For 6 crystals of space group R-3 that contain hydrogen, we calculated the mean nearest-neighbour distance and lattice parameter c using r2SCAN+D3(BJ) as implemented in VASP, and the results are collected here.

```
crystal,mean nearest-neighbour distance (Å),c (Å)
ZnGeH6,1.684,11.85
MgGeH6,1.694,12.28
CaGeH6,1.739,12.91
Si2H2O3,1.526,14.75
Sn2H2O3,1.806,15.14
Ge2H2O3,1.611,15.49
```

Among these crystals, Ge2H2O3 has the largest lattice parameter c (15.49 Å) and ZnGeH6 the smallest (11.85 Å). We find no clear connection between the mean nearest-neighbour distance and the lattice parameter c in this set. On average, the lattice parameter c is 15.13 Å for the 3 crystals that contain oxygen and 12.35 Å for the others.